## Crystals that contain aluminium, calculated band gaps

Set: 20 crystals that contain aluminium. Quantities: band gaps. Source: r2SCAN0 calculations in VASP 6.6.1. The input structures had been relaxed with PBE first. Mean atomic mass comes from the formula, not from the calculations. Whether each crystal can be made is not known from these calculations. Some are paper structures only.

```
crystal            mean atomic mass (u)  band gap (eV)
AlGaBiP (Pmm2)                    84.16           0.96
AlGaIn2Sb4 (Pmm2)                101.67           1.41
Al2B3Sb5 (I-4m2)                  69.52           1.43
AlTlH4 (I4/mcm)                   39.23           1.54
AlGaIn2As4 (Pmm2)                 78.25           1.75
Al3SbP2 (Imm2)                    44.11           2.34
YAlN2 (P-6m2)                     35.98           2.35
Al2GaSb3 (Cc)                     81.49           2.37
Al3SbAs2 (Pm)                     58.76           2.58
ScAlN2 (P4/mmm)                   24.99           2.90
ScAlIn2N4 (P2/m)                  44.70           2.92
AlGaSe3 (Cc)                      66.72           3.18
Sc3Al2GaN6 (C2/m)                 28.55           3.32
Sc3AlGa2N6 (C2/m)                 32.11           3.59
TaAlO4 (Cmmm)                     45.32           4.46
YAlGaN3 (Cm)                      37.94           4.62
LuScAlBiO6 (R3)                   55.19           4.71
AlBN2 (P-6m2)                     16.45           5.12
ScAl2InO6 (R3)                    30.97           6.17
AlN (wurtzite)                    20.49           6.56
```

A larger band gap usually goes with a lower mean atomic mass in this table. Compare LuScAlBiO6 and ScAlN2. LuScAlBiO6 has the larger band gap, 4.71 eV against 2.90 eV. Its mean atomic mass, 55.19 u, is still higher than the 24.99 u of ScAlN2.

AlGaSe3 and AlTlH4 are another exception. AlGaSe3 has the larger band gap, 3.18 eV against 1.54 eV. Yet its mean atomic mass is higher, 66.72 u against 39.23 u. The band gap is largest for AlN and smallest for AlGaBiP. The two values are 6.56 eV and 0.96 eV. The band gap hardly separates YAlN2 (2.35 eV) from Al2GaSb3 (2.37 eV). The mean atomic mass does, at 35.98 u and 81.49 u.